A comparison of bulk modulus, Young's modulus and Poisson's ratio in crystals of three elements

Calculations with PBE0 in the unnamed plane-wave code provided the bulk modulus, Young's modulus and Poisson's ratio of 6 crystals of three elements, which are presented in the following table.

```
crystal     structure  bulk modulus (GPa)  Young's modulus (GPa)  Poisson's ratio
Hf3TiO8          Immm               228.9                 286.69           0.2913
HfTiO4         I4_1md               229.7                 282.38           0.2951
TiNiGe   half-Heusler               166.2                 242.12           0.2573
ZrNiGe   half-Heusler               153.5                 230.54           0.2497
CaPbO3            R-3               120.6                 133.09           0.3161
InSbF6            R-3                 9.9                  10.18           0.3287
```

On the whole, a higher bulk modulus is accompanied by a higher Young's modulus. HfTiO4 and Hf3TiO8 go against this tendency. HfTiO4 has the higher bulk modulus of the two (229.7 GPa against 228.9 GPa). Yet its Young's modulus is lower: 282.38 GPa against 286.69 GPa. With a Young's modulus of 286.69 GPa, Hf3TiO8 stands at the top of the set. InSbF6 stands at the bottom, with 10.18 GPa.